Calculated bulk modulus and Poisson's ratio of crystals that contain silicon

For each of 16 crystals that contain silicon, the table gives the bulk modulus and Poisson's ratio, computed with SevenNet-l3i5 using the SevenNet 0.13.0 code.

| crystal | structure | bulk modulus (GPa) | Poisson's ratio |
|---|---|---|---|
| TiCoSi | half-Heusler | 191 | 0.3922 |
| AgSi2P3 | Cm | 70 | 0.3361 |
| Hf6CoNi3Si6 | Cm | 177 | 0.3362 |
| Zr2HfSiO8 | Cmmm | 213 | 0.2946 |
| Si5SnPbC5 | P3m1 | 122 | 0.3063 |
| Ru2SiAs | Heusler | 213 | 0.4617 |
| CoNi2PtSi4 | Pm | 165 | 0.3618 |
| HfTiMo2Si8 | Pm | 181 | 0.3763 |
| Ta2W2Si7Ge | Pm | 226 | 0.3200 |
| TiSiO4 | Pmma | 108 | 0.3852 |
| MnSi | CsCl type | 163 | 0.3282 |
| Ti3MoSi4 | Pm | 177 | 0.3155 |
| Ni3IrSi3Ge | Pm | 169 | 0.3695 |
| TaCoSi | half-Heusler | 173 | 0.4130 |
| Si11C | P3m1 | 94 | 0.2873 |
| Co6Si5Ge | Pmm2 | 173 | 0.3411 |

For bulk modulus, Ta2W2Si7Ge sits at the upper end of the table with 226 GPa and AgSi2P3 at the lower end with 70 GPa. There is no obvious pattern linking the bulk modulus to the Poisson's ratio in this set.